**Minimum direct gaps of crystals of three elements**

For 14 crystals of three elements, the minimum direct gaps given below were calculated with HSE06 using VASP. Before these calculations, the structures were relaxed with PBEsol. Unlike the other quantities, the mean atomic mass is taken from the formula rather than calculated.

```
crystal                   mean atomic mass (u)  minimum direct gap (eV)
Ga2InN3 (P-3m1)                             49                      2.6
NbInO4 (P2/c)                               45                      4.9
K2TeCl6 (Fm-3m)                             46                      3.6
KCaF3 (cubic perovskite)                    27                      8.6
SrCdF4 (P4/mmm)                             46                      6.4
BaCa2As2 (Cmc2_1)                           73                      1.5
AlPO4 (P-42_1m)                             20                      5.6
BeCd2Te3 (P3m1)                            103                      2.0
Hf3SiO8 (P2/m)                              58                      4.7
GeSnO4 (P6_3)                               43                      4.4
AlBiO4 (P-42_1m)                            50                      2.0
TaAlO4 (P2/c)                               45                      5.5
MgGeN2 (P2_1/c)                             31                      3.7
Hf3Si3N8 (R3)                               52                      4.0
```

A larger minimum direct gap tends to go with a lower mean atomic mass. SrCdF4 departs from this: its minimum direct gap is larger than that of MgGeN2 (6.4 eV against 3.7 eV), yet its mean atomic mass is higher (46 u against 31 u). The largest minimum direct gap, 8.6 eV, belongs to KCaF3, the smallest, 1.5 eV, to BaCa2As2.